## Calculated density of states near the Fermi level and distance to the site's neighbours of niobium-doped crystals

The following table gives calculated values for 13 niobium-doped crystals. The density of states near the Fermi level and distance to the site's neighbours were computed with r2SCAN+rVV10, and all runs were performed with the unnamed code.

```
crystal   crystal structure                      defect  DOS within 0.4 eV of the Fermi level (states/eV per atom)  mean distance to neighbours (Å)
VPt3S8                P-3m1  Nb-doped, cell of 36 atoms                                                        0.3                             2.49
Ti7TaC4                 R3m  Nb-doped, cell of 48 atoms                                                        0.5                             2.15
Ti2Pd                I4/mmm  Nb-doped, cell of 27 atoms                                                        0.7                             2.94
IrO2               P4_2/mnm  Nb-doped, cell of 24 atoms                                                        0.4                             1.98
FeNi3            Cu3Au type  Nb-doped, cell of 32 atoms                                                        0.6                             2.53
Cr2WP3                P-6m2  Nb-doped, cell of 24 atoms                                                        0.5                             2.43
W2N3               P6_3/mmc  Nb-doped, cell of 40 atoms                                                        0.4                             2.16
HfTaSeS3               P3m1  Nb-doped, cell of 24 atoms                                                        0.4                             2.48
Ni                      fcc  Nb-doped, cell of 27 atoms                                                        1.1                             2.50
RuMo                WC type  Nb-doped, cell of 36 atoms                                                        0.9                             2.76
TiCo2           cubic Laves  Nb-doped, cell of 24 atoms                                                        1.3                             2.77
V3Co                  Pm-3n  Nb-doped, cell of 32 atoms                                                        0.9                             2.73
ZrHfH4                 Imma  Nb-doped, cell of 24 atoms                                                        0.3                             2.00
```

Crystals with a higher density of states near the Fermi level tend to have a larger distance to the site's neighbours as well, although the relation is not strict. One departure from the trend concerns Nb-doped Ti7TaC4 and Nb-doped VPt3S8. With a density of states near the Fermi level of 0.5 states/eV per atom, Nb-doped Ti7TaC4 lies above Nb-doped VPt3S8 at 0.3 states/eV per atom, but its distance to the site's neighbours, 2.15 Å, is smaller than that of Nb-doped VPt3S8, 2.49 Å. Of the crystals in the table, Nb-doped Ti2Pd has the largest distance to the site's neighbours, at 2.94 Å, and Nb-doped IrO2 the smallest, at 1.98 Å.